**Calculated mean nearest-neighbour distance, maximum atomic spin moment, surface energy and work function across films with (11-20) faces**

Covered here: 6 films with (11-20) faces, each with its mean nearest-neighbour distance, maximum atomic spin moment, surface energy and work function as calculated by PBEsol in Quantum ESPRESSO.

```
crystal         crystal structure   film  mean nearest-neighbour distance (Å)  max. spin moment of an atom (μB)  surface energy (J/m²)  work function (eV)
CrTe(11-20)             NiAs type  8.1 Å                                2.714                             3.510                  0.657               4.301
Cr2SbTe(11-20)              P-6m2  6.0 Å                                2.658                             3.269                  1.028               4.419
CoRh(11-20)               WC type  5.2 Å                                2.435                             2.115                  2.767               4.656
Ni2Pd(11-20)            CdI2 type  3.9 Å                                2.383                             0.910                  2.227               4.722
CoCu(11-20)               WC type  7.4 Å                                2.363                             1.840                  2.330               4.523
CrCuS2(11-20)                 R3m  3.5 Å                                2.216                             2.535                  0.558               4.835
```

CrTe(11-20) has the largest mean nearest-neighbour distance in the table, at 2.714 Å, and CrCuS2(11-20) the smallest, at 2.216 Å. Crystals with a larger work function mostly have a smaller mean nearest-neighbour distance, though there are exceptions. CoRh(11-20) and CoCu(11-20) run against this tendency: CoRh(11-20) has the larger work function of the two (4.656 eV against 4.523 eV), yet its mean nearest-neighbour distance is larger (2.435 Å against 2.363 Å).